Using TM in VASP 6.6.1, the density of states near the Fermi level and Fermi velocity were calculated for 7 crystals of three elements, and these values make up the table below. These calculations start from crystal structures which had been relaxed with r2SCAN beforehand.

| crystal | structure | DOS within 0.2 eV of the Fermi level (states/eV per atom) | mean Fermi velocity (×10⁵ m/s) |
|---|---|---|---|
| NiCu2Pt | P4/mmm | 1.192 | 2.828 |
| BaPdAs | P-6m2 | 0.604 | 4.605 |
| TiAlN2 | R-3m | 0.328 | 4.998 |
| AlNiCu2 | P4/mmm | 0.465 | 5.535 |
| TaAlCu2 | P4/mmm | 0.479 | 5.976 |
| InNiCu2 | P4/mmm | 0.478 | 5.980 |
| ZnNiCu2 | P4/mmm | 0.279 | 6.605 |

The Fermi velocity ranges from 2.828 ×10⁵ m/s for NiCu2Pt, which has the lowest Fermi velocity, up to 6.605 ×10⁵ m/s for ZnNiCu2, which has the highest Fermi velocity. There is a tendency in the table for a higher Fermi velocity to go together with a lower density of states near the Fermi level, even if not every crystal fits it. When TaAlCu2 and TiAlN2 are compared, the tendency is reversed: TaAlCu2 has the higher Fermi velocity, 5.976 ×10⁵ m/s against 4.998 ×10⁵ m/s, yet its density of states near the Fermi level is higher, 0.479 states/eV per atom against 0.328 states/eV per atom.